None of the numbers in this table were measured. They are the minimum direct gaps of 6 crystals of space group P3m1, computed with G0W0@PBE in ABINIT 10.8.3. The crystal structures used here had been relaxed beforehand with a different method, PBEsol. Unlike the other columns, the mean atomic mass requires no calculation of the crystal. The formula alone fixes it.

| crystal | minimum direct gap (eV) | mean atomic mass (u) |
|---|---|---|
| Al2SbP | 0.9 | 52 |
| Al2GaP3 | 2.9 | 36 |
| YScN2 | 2.9 | 40 |
| RbAu3PI | 0.8 | 139 |
| SiSn | 0.9 | 73 |
| AlBP2 | 2.1 | 25 |

As a rule of thumb, the mean atomic mass runs against the minimum direct gap here. A crystal whose minimum direct gap is larger mostly has a mean atomic mass that is lower. The tendency does not hold everywhere. Compared with AlBP2, YScN2 has a larger minimum direct gap (2.9 eV against 2.1 eV) but a higher mean atomic mass (40 u against 25 u).